# Calculated band gap, mean nearest-neighbour distance, density and formation energy for crystals that contain oxygen

I calculated the band gap, mean nearest-neighbour distance, density and formation energy of 8 crystals that contain oxygen with r2SCAN. The program used was the unnamed code. The results are collected in the table.

| crystal | structure | band gap (eV) | mean nearest-neighbour distance (Å) | density (g/cm³) | formation energy (eV/atom) |
|---|---|---|---|---|---|
| Sr2Ti2P2OF2 | I4/mmm | 0.00 | 2.3434 | 4.20 | -2.65 |
| Sr2NbPbO6 | P4mm | 0.00 | 2.1467 | 6.20 | -2.50 |
| InAu3O2 | Pmma | 0.00 | 2.0920 | 10.61 | -0.13 |
| CaTiO3 | Amm2 | 2.69 | 1.9716 | 3.89 | -3.39 |
| W2TeO9 | Cmmm | 0.99 | 1.8964 | 6.02 | -1.81 |
| AlGaO3 | R32 | 4.96 | 1.8911 | 5.30 | -2.68 |
| WMo3O12 | P4 | 0.90 | 1.7997 | 5.07 | -2.11 |
| ZrHfSi2O8 | I-4 | 4.83 | 1.7307 | 6.42 | -3.37 |

- Compare W2TeO9 and AlGaO3. Their mean nearest-neighbour distance is almost the same, 1.8964 Å and 1.8911 Å. Their band gap is not, with 0.99 eV for W2TeO9 and 4.96 eV for AlGaO3.
- The mean nearest-neighbour distance and the band gap seem to move in opposite directions. There may be exceptions to this.
- One exception can be seen when CaTiO3 is compared with WMo3O12. CaTiO3 has the larger mean nearest-neighbour distance, 1.9716 Å against 1.7997 Å. But its band gap is larger, 2.69 eV against 0.90 eV.

We should keep one limit in mind. These calculations cannot tell whether each crystal can actually be made. Some are only known on paper.